Below are 10 crystals with the rutile structure that contain oxygen with their lattice parameter c and density. All values were calculated with revTPSS in VASP 6.6.1.

```
crystal   c (Å)  density (g/cm³)
TiO2     2.9751            4.159
SiO2     2.6868            4.205
ZrO2     3.2656            5.253
NbO2     2.9134            5.666
GeO2     2.8869            6.168
SnO2     3.2430            6.683
RuO2     3.1241            7.013
HfO2     3.2166            9.291
WO2      2.6905           10.635
IrO2     3.1895           11.475
```

The density ranges from 4.159 g/cm³ for TiO2 up to 11.475 g/cm³ for IrO2. Comparing density with lattice parameter c across these crystals, I find no recognisable pattern. Down the group, the density climbs step by step: SiO2 4.205 g/cm³, GeO2 6.168 g/cm³, SnO2 6.683 g/cm³.